The following table gives the distance to the site's neighbours, change in volume per atom and density of states near the Fermi level of 8 point defects in crystals that contain carbon. Every value in it was calculated with PBE in VASP 6.6.1.

| crystal | crystal structure | defect | mean distance to neighbours (Å) | change in volume (%) | DOS within 0.4 eV of the Fermi level (states/eV per atom) |
|---|---|---|---|---|---|
| LaB5C | P4mm | Si-doped, cell of 28 atoms | 1.93 | 5.6 | 0.24 |
| TaSiC2 | P3m1 | 16.7% Al | 2.00 | 1.3 | 0.32 |
| HfMoC | P3m1 | N-doped, cell of 27 atoms | 2.20 | -0.3 | 0.55 |
| ZrHfCN | P3m1 | 11.1% W | 2.23 | -1.3 | 0.31 |
| ZrHfC2 | P4/mmm | 6.25% O | 2.38 | -0.3 | 0.18 |
| ZrHf4C5 | R-3m | 20% B | 2.43 | 2.2 | 0.18 |
| Ca2Si3C | R32 | P-doped, cell of 24 atoms | 2.43 | 5.0 | 0.31 |
| TaAlSiC | R3m | Ge-doped, cell of 28 atoms | 2.93 | 0.6 | 0.28 |

Here density of states near the Fermi level and change in volume per atom do not follow each other in any obvious way. The change in volume per atom ranges from -1.3 % for ZrHfCN with 11.1% W up to 5.6 % for Si-doped LaB5C.